We computed the formation energy, band gap and volume per atom of 13 crystals that contain aluminium with PBEsol+D3 in GPAW 26.7.0. The values are listed below. The mean atomic mass in the table is not a result of the calculations. It follows directly from the chemical formula.

```
crystal             formation energy (eV/atom)  mean atomic mass (u)  band gap (eV)  volume per atom (Å³)
AlGaInN3 (P3m1)                         -0.639                 42.26           0.74                12.377
AlGa2P3 (Cc)                            -0.444                 43.23           1.50                20.298
Al2Ga4As5P (P1)                         -0.353                 61.54           1.08                22.220
AlIn3O6 (R3)                            -2.019                 46.74           1.83                11.418
Al3AsP2 (Cm)                            -0.516                 36.30           1.61                21.016
Al3AsP2 (P3m1)                          -0.519                 36.30           1.19                21.001
AlGa2As3 (Cc)                           -0.338                 65.20           0.98                22.637
AlCl3 (C2/m)                            -1.691                 33.33           4.94                21.272
Al3Sb2As (P3m1)                         -0.181                 66.56           0.49                26.605
AlIn2Sb2P (I-4m2)                       -0.111                 88.52           0.33                28.836
AlSb (NiAs type)                        -0.003                 74.37           0.00                22.614
AlIn2Sb2As (I-4m2)                      -0.118                 95.84           0.18                29.818
AlInO3 (R3c)                            -2.379                 37.96           2.51                10.154
```

Looking down the table, one sees that the band gap mostly runs opposite to the formation energy: crystals with a higher formation energy usually have a smaller band gap. A comparison of AlGa2P3 with AlGaInN3 runs against this tendency: AlGa2P3 has a higher formation energy (-0.444 eV/atom against -0.639 eV/atom), and yet its band gap, 1.50 eV, is larger than the 0.74 eV of AlGaInN3.

The formation energy is highest for AlSb (-0.003 eV/atom) and lowest for AlInO3 (-2.379 eV/atom). The 4 crystals that contain antimony have a mean formation energy of -0.103 eV/atom, compared with -0.989 eV/atom for the remaining crystals.